# Calculated band gap and density across crystals of space group R3m

We run CP2K 2026.2 with LDA on 12 crystals of space group R3m and report their calculated band gap and density in the table.

```
crystal     band gap (eV)  density (g/cm³)
GaInS2              0.825            4.567
Al2In2As3P          0.693            4.619
Zn3Cd2Se5           0.609            5.646
Zn4HgTe5            0.561            6.388
Ga2In3P5            0.508            4.651
ScBiSb2Te6          0.385            6.757
In2SeS              0.356            5.312
Al2InBP4            0.347            3.320
MgSnAs2             0.000            4.526
In5SbAs4            0.000            5.736
Ga7AsN6             0.000            6.172
AlGaIn2Sb4          0.000            5.467
```

The 3 crystals that contain antimony have a mean band gap of 0.128 eV, the others one of 0.433 eV. In this table, the band gap and the density show no clear relation.